# Computed values of bulk modulus and Debye temperature for crystals of four elements

This table holds calculated bulk modulus and Debye temperature for 11 crystals of four elements. I ran the calculations in UPET 0.3.1 at the PET-OMat-S level.

```
crystal,bulk modulus (GPa),elastic Debye temperature (K)
Ta2W3MoC6 (Cm),336,586
ZrHf2MoN4 (P4mm),254,449
HfTiCN (P4/mmm),243,633
TiFe2RuO6 (R3),188,517
SrRu2PbO6 (Fm-3m),157,387
Hf3TaSiGe (Aem2),148,352
HfTi3Al2C2 (P3m1),133,571
Ti4AlSi4Ge3 (C2),120,546
MgGePb2N4 (Aem2),92,241
SiGe8SnC2 (Cm),71,365
Na3BSeS2 (C2/c),16,249
```

I find that a higher Debye temperature usually goes with a higher bulk modulus here. I note HfTi3Al2C2 and ZrHf2MoN4 as one departure from the rule. The Debye temperature of HfTi3Al2C2 (571 K) is higher than that of ZrHf2MoN4 (449 K), and still its bulk modulus, 133 GPa, is lower than 254 GPa. No crystal here has a Debye temperature above that of HfTiCN (633 K) or below that of MgGePb2N4 (241 K). The 4 crystals that contain titanium have a mean Debye temperature of 567 K, the others one of 376 K.